**Computed minimum direct gap, volume per atom and density of crystals of space group P-3m1**

For each of 9 crystals of space group P-3m1, the minimum direct gap, volume per atom and density were calculated with PBEsol+D3 in SIESTA and entered in the table below.

| crystal | minimum direct gap (eV) | volume per atom (Å³) | density (g/cm³) |
|---|---|---|---|
| MgB2Cl8 | 3.342 | 23.42 | 2.124 |
| MgBe2P2 | 2.692 | 13.78 | 2.513 |
| Na3BrCl2 | 4.344 | 22.93 | 2.653 |
| MgBe2N2 | 5.266 | 7.52 | 3.106 |
| MgBe2As2 | 2.562 | 15.34 | 4.161 |
| MgB2I8 | 0.779 | 37.28 | 4.297 |
| AlGaCu2O4 | 2.098 | 10.35 | 5.770 |
| CaMg2Bi2 | 0.519 | 29.09 | 5.784 |
| AlIn2N3 | 1.231 | 11.16 | 7.406 |

No crystal in the table exceeds AlIn2N3 in density (7.406 g/cm³), and none falls below MgB2Cl8 (2.124 g/cm³). Sorting the table by minimum direct gap shows the density decreasing for the most part. An exception is MgBe2N2: its minimum direct gap is larger than that of MgB2Cl8 (5.266 eV against 3.342 eV), yet its density is higher (3.106 g/cm³ against 2.124 g/cm³).